This section collects density of states near the Fermi level and maximum shift of a host atom for 14 point defects in crystals that contain titanium. The values are results of PBEsol calculations carried out with VASP 6.6.1.

| crystal | crystal structure | defect | DOS within 0.4 eV of the Fermi level (states/eV per atom) | max. shift of a host atom (Å) |
|---|---|---|---|---|
| Zr4TiC5 | C2/m | Zr vacancy (site 1 of 2), cell of 29 atoms | 0.30 | 0.17 |
| Ti2TaNbRu4 | R-3m | Ru-on-Ta antisite, cell of 32 atoms | 0.80 | 0.20 |
| TiNbAl6 | C2/m | Al vacancy (next to 8 Al, 3 Nb and 1 Ti), cell of 23 atoms | 0.51 | 0.16 |
| TiFe | CsCl type | Ti vacancy, cell of 31 atoms | 0.51 | 0.10 |
| Ti2Al12WMo | I4/mmm | Mo-on-Ti antisite, cell of 32 atoms | 0.34 | 0.04 |
| Ti2AlCu | P4/mmm | B interstitial, cell of 33 atoms | 0.96 | 0.17 |
| Na2Ti2Sb2O | I4/mmm | Na vacancy, cell of 34 atoms | 0.50 | 0.11 |
| HfTi3N4 | P4/mmm | Hf vacancy, cell of 31 atoms | 0.36 | 0.11 |
| Ti3TaSi4 | Pmmm | Ti vacancy (site 3 of 3), cell of 31 atoms | 0.60 | 0.12 |
| Ti4Nb3Al9 | P4/mmm | Ti-on-Nb antisite (site 1 of 2), cell of 32 atoms | 0.65 | 0.02 |
| ZrTi2N3 | P2/m | N vacancy (site 1 of 4), cell of 23 atoms | 0.41 | 0.11 |
| HfTi2NbSi8 | Pm | Ti vacancy (site 1 of 2), cell of 23 atoms | 0.26 | 0.14 |
| TiAlCo2 | P4/mmm | Co-on-Ti antisite, cell of 32 atoms | 0.76 | 0.10 |
| TiTaWC3 | Imm2 | C vacancy (site 3 of 3), cell of 29 atoms | 0.36 | 0.10 |

Comparing the density of states near the Fermi level with the maximum shift of a host atom across the table reveals no consistent pattern. Among these crystals, the Ru-on-Ta antisite in Ti2TaNbRu4 has the largest maximum shift of a host atom (0.20 Å), while the Ti-on-Nb antisite in Ti4Nb3Al9 has the smallest (0.02 Å).